The table lists the maximum atomic spin moment and lattice parameter b of 9 crystals of space group Ima2 that contain fluorine, calculated with PBE+U in VASP.

| crystal | max. spin moment of an atom (μB) | b (Å) |
|---|---|---|
| Na2LiCrF7 | 2.02 | 7.46 |
| Na2ZnFeF7 | 4.43 | 7.62 |
| Na2MnTlF7 | 4.63 | 7.83 |
| Li2MgFeF7 | 4.44 | 6.82 |
| Na2ZnCoF7 | 3.26 | 7.52 |
| Li2MgMnF7 | 3.81 | 6.99 |
| Li2CdFeF7 | 4.43 | 6.96 |
| FeCoAg2F7 | 4.40 | 7.89 |
| Na2VFeF7 | 3.78 | 7.69 |

FeCoAg2F7 tops the table in lattice parameter b with 7.89 Å. Li2MgFeF7 sits at the bottom with 6.82 Å. The maximum atomic spin moment gives no useful indication of the lattice parameter b here. Crystals that contain lithium, 4 in all, average 7.06 Å in lattice parameter b, against 7.71 Å for the remainder.